We report the lattice parameter a and elastic constant C12 of 15 crystals of space group P31m, calculated at the PET-OMat-S level with UPET.

```
crystal         a (Å)  C12 (GPa)
Cd2BiAsSe6     6.6910      28.59
AlGa2In3Sb6    7.8691      28.70
Mg5CdTe5Se     7.9061      30.33
Mg6Te5Se       7.8850      30.68
AlGa2In3As6    7.2950      36.32
Zn3Hg3TeSe3S2  7.2996      37.55
Mg3Zn3TeSe3S2  7.1608      38.75
GaIn5P6        7.1919      42.38
ZnCd5SeS5      7.2227      42.93
AlGa2In3P6     7.0062      46.05
Si5Sn          6.9073      46.25
GaB5P6         5.7432      61.16
Ga3InBi2N6     5.8747      66.82
Si5PbC6        5.5327      97.47
Sc5AlN6        6.3319     160.10
```

Where the lattice parameter a is larger, the elastic constant C12 is usually lower. For Zn3Hg3TeSe3S2 and Cd2BiAsSe6, the trend is reversed: 7.2996 Å against 6.6910 Å in lattice parameter a, but 37.55 GPa against 28.59 GPa in elastic constant C12, so the elastic constant C12 of Zn3Hg3TeSe3S2 is higher. Elastic constant C12 decreases monotonically along AlGa2In3P6 46.05 GPa, AlGa2In3As6 36.32 GPa, AlGa2In3Sb6 28.70 GPa, where a single element moves down its group.

Some of these crystals exist only on paper, and calculations of this type cannot tell whether all of them can be made.